Crystals of space group Cmmm and their calculated bulk modulus, Poisson's ratio, maximum zone-centre phonon frequency without LO shift and transverse speed of sound

The following table reports calculated bulk modulus, Poisson's ratio, maximum zone-centre phonon frequency without LO shift and transverse speed of sound for 11 crystals of space group Cmmm. The calculations were made with SevenNet-l3i5, and SevenNet was used throughout.

| crystal | bulk modulus (GPa) | Poisson's ratio | max. phonon at Γ, no LO shift (cm⁻¹) | transverse speed of sound (km/s) |
|---|---|---|---|---|
| Hg4TeSe3 | 55 | 0.379 | 137.9 | 1.240 |
| Mg3ZnF8 | 90 | 0.284 | 491.8 | 3.618 |
| Mn3Zn4Pt | 94 | 0.358 | 246.2 | 1.783 |
| CoAg | 140 | 0.389 | 224.6 | 1.873 |
| Mn2InB2 | 160 | 0.333 | 889.4 | 2.805 |
| Lu3TaO7 | 167 | 0.270 | 785.0 | 3.091 |
| CoCu | 203 | 0.357 | 273.9 | 2.678 |
| SiGeO4 | 241 | 0.236 | 851.2 | 5.459 |
| HfSiO4 | 242 | 0.276 | 802.5 | 4.203 |
| Ir3RuO8 | 256 | 0.364 | 687.8 | 2.740 |
| Mn2GaB2 | 260 | 0.351 | 818.3 | 3.465 |

Crystals with a higher transverse speed of sound tend, on the whole, to have a lower Poisson's ratio. The tendency does not hold for Mg3ZnF8 and Lu3TaO7. With a transverse speed of sound of 3.618 km/s, Mg3ZnF8 lies above Lu3TaO7 at 3.091 km/s, yet the Poisson's ratio of Mg3ZnF8 is higher, with 0.284 against 0.270. The 4 crystals that contain oxygen have a mean Poisson's ratio of 0.286, while the remaining crystals have a mean of 0.350.